# Films with (001) faces that contain iodine and their band gap, ionisation energy and electron affinity

I ran HSE06@PBE calculations in GPAW for 7 films with (001) faces that contain iodine. The table gives their band gap, ionisation energy and electron affinity. Before these calculations, the structures were relaxed with PBEsol.

```
crystal,crystal structure,film,band gap (eV),ionisation energy (eV),electron affinity (eV)
CsI(001),rock salt,15.3 Å,4.9,6.1,1.26
KI(001),rock salt,17.5 Å,4.9,6.4,1.43
PtI2(001),P2_1/c,6.7 Å,0.9,6.1,5.22
Li2HIO(001),Pnma,6.5 Å,4.9,6.7,1.77
Li3Ag2I5(001),–,"15 Å, Ag at the surface",1.9,5.7,3.77
PbI2(001),rutile,9.5 Å,2.8,6.3,3.58
LiI(001),rock salt,11.8 Å,5.2,6.6,1.41
```

Band gap and electron affinity mostly move in opposite directions. Where the band gap is larger, the electron affinity is usually smaller. Against this, LiI(001) has a larger band gap than CsI(001) (5.2 eV against 4.9 eV). Its electron affinity, 1.41 eV, is larger than that of CsI(001), 1.26 eV. PtI2(001) comes out with the largest electron affinity, 5.22 eV. At the other end is CsI(001), with 1.26 eV.